Crystals that contain boron, densities

I calculated the densities of 17 crystals that contain boron with PET-MAD-S 1.6 in UPET, and the table below lists the results. The mean atomic mass is not a result of the calculations. It follows directly from the formula.

```
crystal    structure  mean atomic mass (u)  density (g/cm³)
GaBBi2          P3m1                   125              7.9
CdCoB2          Amm2                    48              7.4
In5BN6          P3m1                    56              6.6
BSbN2          P-4m2                    40              6.5
In2BAs2N        P3m1                    67              5.9
Ga2BSb3           Cc                    86              5.8
B2SbAs            Cm                    55              5.7
Ga4B2Sb5P         P1                    78              5.6
In2B2PN3          Cm                    41              5.5
LaB2C2        P4/mbm                    37              5.3
ScBAs2            Cm                    51              4.9
AlBAs2         P-4m2                    47              4.3
GaB2P3          Imm2                    31              3.6
Sc5BN6          P3m1                    27              3.4
Al2B2SbN3       Amm2                    30              3.3
NaLiB2O4         I-4                    14              3.0
AlBP2             Cm                    25              2.4
```

GaBBi2 has the highest density in the table, 7.9 g/cm³, and AlBP2 the lowest, 2.4 g/cm³. On the whole, the density is higher where the mean atomic mass is higher.

Compare Ga4B2Sb5P with CdCoB2: the first has the higher mean atomic mass (78 u against 48 u) and still the lower density (5.6 g/cm³ against 7.4 g/cm³). Its heavier atoms would make Ga4B2Sb5P denser than CdCoB2, but the larger volume per atom of Ga4B2Sb5P, 23.2 Å³ against 10.8 Å³, reverses this. For the 3 entries that contain aluminium, the mean density comes to 3.3 g/cm³, compared with 5.5 g/cm³ for all others.